The table lists band gap and volume per atom for 12 crystals that contain lutetium, calculated with r2SCAN in VASP. Unlike the other values, the mean atomic mass follows directly from the formula.

<table>
<tr><th>crystal</th><th>structure</th><th>band gap (eV)</th><th>mean atomic mass (u)</th><th>volume per atom (Å³)</th></tr>
<tr><td>LuOF</td><td>R-3m</td><td>5.69</td><td>70.0</td><td>12.5</td></tr>
<tr><td>LuYO3</td><td>R32</td><td>4.85</td><td>62.4</td><td>14.1</td></tr>
<tr><td>LuVO4</td><td>I4_1/a</td><td>2.90</td><td>48.3</td><td>11.4</td></tr>
<tr><td>LuBi2ClO4</td><td>P4/mmm</td><td>1.77</td><td>86.5</td><td>16.5</td></tr>
<tr><td>LuAlGa2S6</td><td>R3</td><td>1.58</td><td>53.4</td><td>19.5</td></tr>
<tr><td>LuNbPb2O6</td><td>P4/mmm</td><td>0.88</td><td>77.8</td><td>14.4</td></tr>
<tr><td>Lu2TaN3O</td><td>Immm</td><td>0.55</td><td>84.1</td><td>13.2</td></tr>
<tr><td>LuMn4Al8</td><td>I4/mmm</td><td>0.00</td><td>47.0</td><td>14.1</td></tr>
<tr><td>LuPt2Si2</td><td>I4/mmm</td><td>0.00</td><td>124.3</td><td>16.7</td></tr>
<tr><td>LaLuSn6</td><td>P4/mmm</td><td>0.00</td><td>128.3</td><td>26.4</td></tr>
<tr><td>LuGe2</td><td>Cmmm</td><td>0.00</td><td>106.7</td><td>20.1</td></tr>
<tr><td>LuInAu2</td><td>Heusler</td><td>0.00</td><td>170.9</td><td>20.3</td></tr>
</table>

Crystals that contain oxygen (6 in the table) average 2.77 eV in band gap, against 0.26 eV for the others. As a rule, where the volume per atom is larger, the band gap is smaller. Not every pair follows the rule. The volume per atom of LuAlGa2S6 is larger than that of LuMn4Al8, 19.5 Å³ against 14.1 Å³, yet its band gap, 1.58 eV, is larger than that of LuMn4Al8, 0.00 eV.